Crystals that contain indium and their calculated band gap, minimum optical phonon frequency and maximum zone-centre phonon frequency without LO shift

The table below lists the band gap, minimum optical phonon frequency and maximum zone-centre phonon frequency without LO shift of 10 crystals that contain indium, as calculated with PBEsol in GPAW.

| crystal | structure | band gap (eV) | min. optical phonon at Γ (cm⁻¹) | max. phonon at Γ, no LO shift (cm⁻¹) |
|---|---|---|---|---|
| InAuTe2 | P3m1 | 0.0 | 21 | 171.09 |
| GaInTe3 | P6_3/mmc | 0.0 | −99 | 214.89 |
| InCuPt | half-Heusler | 0.0 | 117 | 218.02 |
| GaIn3Se4 | I-42m | 0.0 | −33 | 254.33 |
| AlIn2Sb3 | Imm2 | 0.2 | 42 | 297.89 |
| Al2InAsP2 | Cm | 1.4 | 78 | 436.34 |
| ScInN2 | R3m | 1.3 | 106 | 589.11 |
| InAgO2 | R-3m | 0.3 | 84 | 601.19 |
| ScInCu2O4 | C2/m | 1.2 | 62 | 676.40 |
| LaAl2InO6 | R32 | 1.9 | −111 | 747.32 |

A larger band gap is generally accompanied by a higher maximum zone-centre phonon frequency without LO shift in this table. The tendency does not hold in every case. Compare Al2InAsP2 and InAgO2: the former has the larger band gap (1.4 eV against 0.3 eV), but its maximum zone-centre phonon frequency without LO shift is lower (436.34 cm⁻¹ against 601.19 cm⁻¹). Grouping the table, we obtain a mean band gap of 1.2 eV for the 3 crystals that contain aluminium and of 0.4 eV for all others. In the table above, a negative frequency denotes an imaginary frequency. Its presence indicates that the structure is not stable in this form.